This table gives substitution energy, distance to the site's neighbours and change in volume per atom for 12 point defects in crystals that contain silicon. The values are not measured. They were calculated with PET-OMat-S, using UPET 0.3.1.

| crystal | crystal structure | defect | substitution energy (eV) | mean distance to neighbours (Å) | change in volume (%) |
|---|---|---|---|---|---|
| Rh3Si2 | P-3m1 | Fe-doped, cell of 30 atoms | 1.228 | 2.6423 | −0.9 |
| SiGe4Sn3 | P3m1 | Sb-doped, cell of 32 atoms | −0.138 | 2.7599 | 2.2 |
| Ni3Si | Cu3Au type | Sn-doped, cell of 32 atoms | 1.401 | 2.5778 | 2.4 |
| Ge2SiN4 | Pm | Sb-doped, cell of 28 atoms | 3.404 | 1.9574 | 2.7 |
| Ba2SiTe4 | P2_1/m | Sr-doped, cell of 28 atoms | 0.445 | 3.5214 | −0.9 |
| SiGeO4 | P-42_1m | Sb-doped, cell of 24 atoms | 5.722 | 1.9947 | 7.1 |
| Si3GeC2 | C222_1 | N-doped, cell of 24 atoms | −0.446 | 1.9611 | −0.4 |
| Ti3V2Si3 | P6_3/mcm | Cr-doped, cell of 32 atoms | 0.370 | 2.5127 | −0.7 |
| ZrSi5N8 | I-4 | Bi-doped, cell of 28 atoms | 5.290 | 2.2468 | 4.4 |
| Si5Ge7 | P3m1 | Ga-doped, cell of 36 atoms | 0.199 | 2.4577 | 0.7 |
| FeCo2Si | Heusler | Sb-doped, cell of 32 atoms | 2.105 | 2.5503 | 2.6 |
| PtSi | Pnma | Re-doped, cell of 32 atoms | 0.816 | 2.6634 | −0.4 |

- In general, the substitution energy is higher where the change in volume per atom is larger, although there are exceptions.
- Compare Sb-doped SiGe4Sn3 and Fe-doped Rh3Si2. Sb-doped SiGe4Sn3 has the larger change in volume per atom, 2.2 % against −0.9 %. Its substitution energy, however, is lower: −0.138 eV against 1.228 eV.
- The substitution energy is highest for Sb-doped SiGeO4, at 5.722 eV, and lowest for N-doped Si3GeC2, at −0.446 eV.